The table lists the densities of states near the Fermi level of 8 crystals that contain carbon, calculated with PBEsol in SIESTA. Before these runs, r2SCAN relaxes each crystal structure. The calculations do not produce the mean atomic mass. The formula determines it. Some of these crystals exist only on paper, and calculations of this kind do not show whether all of them can be made.

```
crystal    structure  DOS within 0.2 eV of the Fermi level (states/eV per atom)  mean atomic mass (u)
V4AsC2Cl       P-6m2                                                      0.893                 42.27
TiV2C2          R-3m                                                      0.361                 34.75
NbSi4C5          R3m                                                      0.360                 26.53
Zr3HfCN3         R3m                                                      0.308                 63.27
Hf2NbCN2        Imm2                                                      0.299                 81.65
ZrHf3C2N2     I4/mmm                                                      0.225                 84.84
Ta2MoCN2        Amm2                                                      0.184                 82.98
Hf2TiC3       I4/mmm                                                      0.140                 73.48
```

V4AsC2Cl has the highest density of states near the Fermi level in the table, at 0.893 states/eV per atom, and Hf2TiC3 the lowest, at 0.140 states/eV per atom. The mean atomic mass and the density of states near the Fermi level mostly move in opposite directions across the table. The trend fails for V4AsC2Cl against NbSi4C5: V4AsC2Cl leads in mean atomic mass (42.27 u against 26.53 u), but its density of states near the Fermi level is higher (0.893 states/eV per atom against 0.360 states/eV per atom). Crystals that contain hafnium, 4 in all, average 0.243 states/eV per atom in density of states near the Fermi level, against 0.450 states/eV per atom for the remainder.